# Point defects in crystals that contain oxygen: gap between filled and empty levels and maximum atomic spin moment

For 8 point defects in crystals that contain oxygen, we calculated the gap between filled and empty levels and maximum atomic spin moment with HSE06@PBE in GPAW 26.7.0, and the results are listed in the table. The crystal structures were relaxed beforehand with a different method, PBE.

| crystal | crystal structure | defect | gap between filled and empty levels (eV) | max. spin moment of an atom (μB) |
|---|---|---|---|---|
| LiAlW2O8 | P2 | Al interstitial, cell of 25 atoms | 0.8 | 0.21 |
| LiCdPO4 | C2 | Tl-doped, +1.6% biaxial strain in the (110) plane, cell of 35 atoms | 1.1 | 0.22 |
| Li2MgPbP2O8 | P-3 | 4.17% N | 2.2 | 0.27 |
| Al2GaInO6 | R3 | 8.33% N | 2.3 | 0.27 |
| AsPO4 | – | F-doped, sheet, cell of 24 atoms | 2.6 | 0.35 |
| SiO2 | C2 | 12.5% N | 2.7 | 0.29 |
| CsHSO4 | P2_1/c | F-doped, cell of 28 atoms | 2.8 | 0.23 |
| Si3GeO8 | C2 | 6.25% N | 3.1 | 0.30 |

- The maximum atomic spin moment runs from 0.21 μB for the Al interstitial in LiAlW2O8 up to 0.35 μB for F-doped AsPO4.
- As a rule, the crystals with a larger maximum atomic spin moment also have a larger gap between filled and empty levels, though the rule is not strict.
- A counterexample is F-doped AsPO4, which has a larger maximum atomic spin moment than F-doped CsHSO4 (0.35 μB against 0.23 μB) and still a gap between filled and empty levels that is smaller (2.6 eV against 2.8 eV).
- If we split the table, the 3 crystals that contain lithium average 0.23 μB in maximum atomic spin moment, and the rest average 0.29 μB.